Point defects in crystals that contain phosphorus and their calculated outward shift of the neighbours, maximum shift of a host atom, defect formation energy and maximum gap near the Fermi level

The table lists the outward shift of the neighbours, maximum shift of a host atom, defect formation energy and maximum gap near the Fermi level of 11 point defects in crystals that contain phosphorus. All values were calculated with r2SCAN in VASP.

| crystal | crystal structure | defect | mean outward shift of neighbours (Å) | max. shift of a host atom (Å) | defect formation energy (eV) | max. gap near the Fermi level (eV) |
|---|---|---|---|---|---|---|
| B12AsP | R3m | B-on-P antisite, cell of 56 atoms | −0.093 | 0.197 | 4.6 | 2.47 |
| KLi2PS4 | I-42m | Li-on-P antisite, cell of 32 atoms | −0.084 | 0.917 | 2.9 | 2.33 |
| AlGaIn2P4 | R3m | Al-on-In antisite (site 2 of 2), cell of 32 atoms | −0.132 | 0.152 | −0.8 | 1.35 |
| AlGa2InP4 | Amm2 | P-on-In antisite, cell of 32 atoms | −0.080 | 0.142 | 2.6 | 0.91 |
| Na3P | P6_3/mmc | Na vacancy (9-fold site), cell of 23 atoms | −0.271 | 0.452 | 1.0 | 0.91 |
| AlIn4As4P | Cm | Al-on-In antisite (site 4 of 4), cell of 30 atoms | −0.146 | 0.149 | −0.5 | 0.71 |
| B6P | R-3m | B vacancy (next to 5 B and 1 P), cell of 27 atoms | 0.025 | 0.138 | 4.8 | 0.66 |
| NaSnP | P6_3mc | Sn-on-Na antisite, cell of 24 atoms | −0.079 | 0.082 | 2.2 | 0.64 |
| Al5SbAs2P2 | Imm2 | Sb-on-Al antisite (next to 4 As), cell of 30 atoms | 0.291 | 0.325 | 3.0 | 0.46 |
| AlGaAsP | Pmm2 | As-on-Al antisite (site 3 of 3), cell of 24 atoms | 0.133 | 0.140 | 3.0 | 0.36 |
| B3P2N | Imm2 | B-on-P antisite, cell of 30 atoms | −0.121 | 0.193 | 2.5 | 0.35 |

In most cases, a larger outward shift of the neighbours goes with a higher defect formation energy. One exception concerns the Sn-on-Na antisite in NaSnP and the B-on-P antisite in B12AsP. Of the two, the Sn-on-Na antisite in NaSnP has the larger outward shift of the neighbours, at −0.079 Å compared with −0.093 Å. Its defect formation energy of 2.2 eV is nevertheless lower than the 4.6 eV found for the B-on-P antisite in B12AsP. Across the table, the defect formation energy is highest for the B vacancy in B6P and lowest for the Al-on-In antisite in AlGaIn2P4. The two values are 4.8 eV and −0.8 eV.

Only neutral defects are treated. The reference for the exchanged atoms is the pure elements.